Crystals that contain tin: formation energy and density

This covers 11 crystals that contain tin. The formation energy and density in the table were all obtained from SevenNet-0 calculations in SevenNet.

```
crystal,structure,formation energy (eV/atom),density (g/cm³)
Hf3SnO8,Amm2,-3.033,9.4
CuPdSn2,P-3m1,-0.285,8.4
SrTiSnPbO6,P4/mmm,-2.277,7.0
V2GeSn,R3m,0.354,6.3
Cu2GeSnO6,R3,-1.123,6.2
Zn2CdGeSn2O8,C2/m,-1.345,6.0
SiGe5Sn3C9,P31m,0.531,5.9
GeSn,wurtzite,0.037,5.3
CaSiSnO5,C2/c,-2.540,4.4
CsRbSnBrCl5,Imm2,-1.556,3.2
HfSi2SnO8,Fmm2,-2.551,2.8
```

The formation energy and the density don't appear to be related in any obvious way here. The mean formation energy is -2.145 eV/atom among the 6 crystals that contain oxygen and -0.184 eV/atom among the remaining ones.